Worked example on films that contain calcium: band gap, surface energy and maximum atomic spin moment

Using the unnamed code with PBEsol, the band gap, surface energy and maximum atomic spin moment were calculated for each of 6 films that contain calcium, and the table records the results.

```
crystal          crystal structure    film  band gap (eV)  surface energy (J/m²)  max. spin moment of an atom (μB)
CaFeSO(11-20)               P6_3mc   5.6 Å           0.18                    0.6                             2.915
Ca2Ti2MnO8(110)               C2/m  15.6 Å           1.75                    1.0                             2.389
CaCo2P2(100)                I4/mmm   7.6 Å           0.00                    1.5                             0.000
CaMnBi2(100)                P4/nmm   9.0 Å           0.00                    0.6                             3.169
CaRuO3(100)                   Pnma   5.5 Å           0.00                    1.3                             0.000
CaFe2P2(100)                I4/mmm   7.6 Å           0.00                    2.1                             0.925
```

On the whole, the surface energy was lower where the maximum atomic spin moment was larger. For CaFe2P2(100) compared with CaRuO3(100), the tendency was reversed. The maximum atomic spin moment was 0.925 μB against 0.000 μB, while the surface energy was 2.1 J/m² against 1.3 J/m², so CaFe2P2(100) had the larger maximum atomic spin moment and still the higher surface energy.